Calculations with PBE in the unnamed plane-wave code gave the effective electron mass and shear modulus listed here. The table holds 12 crystals of space group C2/m.

```
crystal       electron mass (mₑ)  shear modulus (GPa)
Sc3In2N5                   0.567               112.61
Y2Si2O7                    0.526                59.82
LaInCu2O4                  0.520                26.08
Sc3Ga2N5                   0.488               117.30
Sc5In2N7                   0.474               120.99
NaLi3H8Cl4O4               0.467                12.36
Sc3Al2N5                   0.344               150.87
Sc4GaN5                    0.311               128.15
AlInO3                     0.287                64.80
Cd2Sb2O7                   0.250                22.63
CaMg2AsN                   0.171                24.89
Sc3GaIn2N6                 0.073               114.41
```

In this table, shear modulus and effective electron mass show no clear relation. Now a series with one element going down a group: Sc3Al2N5 0.344 mₑ, Sc3Ga2N5 0.488 mₑ, Sc3In2N5 0.567 mₑ. The effective electron mass rises at each step.